## Calculated band gap and minimum optical phonon frequency for crystals that contain cadmium

The table lists 10 crystals that contain cadmium with their band gap and minimum optical phonon frequency. I calculated all values with PBE+D3(BJ) in the unnamed plane-wave code.

| crystal | structure | band gap (eV) | min. optical phonon at Γ (cm⁻¹) |
|---|---|---|---|
| ZnCdTeSe | Pmm2 | 0.47 | 29.6 |
| MgCdPI | P3m1 | 0.46 | 33.0 |
| CdHgTeS | P3m1 | 0.00 | 18.3 |
| CdH2O2 | P-3m1 | 1.70 | 228.3 |
| Cd2AsI | P3m1 | 0.00 | 26.9 |
| ZnCdCl4 | C2/m | 3.67 | 55.5 |
| ZnCd3Te4 | P-43m | 0.82 | 29.6 |
| CdHgCl4 | C2/m | 2.33 | 33.4 |
| ZnCd3Se4 | I-42m | 0.69 | 30.4 |
| Cd2BiCl | R3m | 0.00 | 10.2 |

The band gap and the minimum optical phonon frequency tend to rise together in this table. I note an exception in ZnCd3Te4 and MgCdPI. The band gap is 0.82 eV for ZnCd3Te4 and 0.46 eV for MgCdPI, and the minimum optical phonon frequency is 29.6 cm⁻¹ and 33.0 cm⁻¹, so the minimum optical phonon frequency of ZnCd3Te4 is lower. The highest minimum optical phonon frequency in the table belongs to CdH2O2, at 228.3 cm⁻¹, and the lowest to Cd2BiCl, at 10.2 cm⁻¹.